# Calculated elastic constant C33, longitudinal speed of sound, elastic constant C12 and mean nearest-neighbour distance for crystals that contain tantalum

In this example, UPET and PET-OMat-S were used to calculate the elastic constant C33, longitudinal speed of sound, elastic constant C12 and mean nearest-neighbour distance for 8 crystals that contain tantalum, and the results are collected in the table below.

```
crystal,structure,C33 (GPa),longitudinal speed of sound (km/s),C12 (GPa),mean nearest-neighbour distance (Å)
TiTaSiC,R3m,283.3,5.28,120,2.29
TaNb3Mo2C3,P3m1,404.2,6.30,128,2.17
TiTaAlW,P4mm,233.7,4.99,135,2.77
HfTaNb2C4,R3m,463.5,6.90,150,2.25
Hf2TaNbC2N2,R3m,433.1,6.15,161,2.24
TaCrN2,P-6m2,718.1,6.67,162,2.12
Ta2Ni,I4/mcm,325.2,4.48,168,2.57
Ta2MoCN2,P-6m2,660.5,6.74,189,2.21
```

One trend stands out: when the mean nearest-neighbour distance is larger, the elastic constant C33 is in most cases lower. Exceptions do occur, such as HfTaNb2C4 compared with TaNb3Mo2C3. With 2.25 Å against 2.17 Å, HfTaNb2C4 has the larger mean nearest-neighbour distance, but its elastic constant C33 (463.5 GPa) is higher than that of TaNb3Mo2C3 (404.2 GPa).